## Computed density, Poisson's ratio and Young's modulus of crystals that contain indium

The values in this table are density, Poisson's ratio and Young's modulus for 9 crystals that contain indium, calculated in VASP 6.6.1 at the r2SCAN+D4 level.

| crystal | density (g/cm³) | Poisson's ratio | Young's modulus (GPa) |
|---|---|---|---|
| InB3N4 (P-43m) | 5.26 | 0.27 | 382 |
| InN (zinc blende) | 6.88 | 0.33 | 146 |
| GaInCu2O4 (P2/m) | 6.38 | 0.36 | 134 |
| GaInAg2O4 (P2/m) | 7.28 | 0.38 | 106 |
| AlGaIn2As2P2 (Pmm2) | 4.67 | 0.27 | 99 |
| In2AsP (R-3m) | 6.45 | 0.31 | 94 |
| AlGaIn2As4 (Pmm2) | 5.15 | 0.27 | 93 |
| InP (zinc blende) | 4.75 | 0.28 | 90 |
| In2Au (antifluorite) | 10.09 | 0.36 | 62 |

The Poisson's ratio and the density broadly move together here. A higher Poisson's ratio usually means a higher density, though not in every case. InP goes against this. Its Poisson's ratio is higher than that of InB3N4 (0.28 against 0.27), yet its density is lower (4.75 g/cm³ against 5.26 g/cm³). If you take only the 3 crystals that contain phosphorus, their mean density is 5.29 g/cm³. For the others it is 6.84 g/cm³.